Point defects in crystals that contain ruthenium, density of states near the Fermi level and substitution energy

For 17 point defects in crystals that contain ruthenium I calculated the density of states near the Fermi level and substitution energy with PBE, using CP2K. The results are in the table below.

```
crystal,crystal structure,defect,DOS within 0.4 eV of the Fermi level (states/eV per atom),substitution energy (eV)
RuSi,CsCl type,"Sn-doped, cell of 32 atoms",0.173,2.57
Ta3Ru5B2,P4/mbm,"Hf-doped, cell of 40 atoms",0.224,-0.37
CoNi2RuSi8,Cmmm,"Ag-doped, cell of 24 atoms",0.248,2.78
Al2NiRu,P4/mmm,"Cu-doped, cell of 32 atoms",0.369,0.92
Sr2TiRuO6,P4/mmm,"Ba-doped, cell of 40 atoms",0.384,0.30
PdRuSi4,R-3m,"Ga-doped, cell of 24 atoms",0.394,0.07
LaRu2Si2,I4/mmm,"Pt-doped, cell of 25 atoms",0.453,-0.80
Zr4Pt3RuSi4,Pm,"Sb-doped, cell of 24 atoms",0.471,1.57
CoNiRuGe6,P3m1,"As-doped, cell of 36 atoms",0.485,-0.06
Al4CuRu,P4/nmm,"Mn-doped, cell of 24 atoms",0.491,1.38
LuRu2Si2,I4/mmm,"In-doped, cell of 25 atoms",0.503,2.73
LaRu3B2,P6/mmm,"Cl-doped, cell of 36 atoms",0.700,2.34
SrNbRu2Si2,P4mm,"Ti-doped, cell of 24 atoms",0.701,-1.10
LaRuSi,P4/nmm,"Al-doped, cell of 24 atoms",0.711,0.93
Ru3Re,P6_3/mmc,"Mo-doped, cell of 24 atoms",0.737,0.04
Hf3Ru2,P6_3/m,"Fe-doped, cell of 30 atoms",0.837,-0.09
Ru,fcc,"Au-doped, cell of 27 atoms",1.041,0.51
```

Of all entries, Ag-doped CoNi2RuSi8 has the highest substitution energy, at 2.78 eV, and Ti-doped SrNbRu2Si2 has the lowest, at -1.10 eV. Substitution energy does not follow density of states near the Fermi level in any obvious way in these data. I treat the defects as neutral, with energies given for atoms exchanged with the pure elements.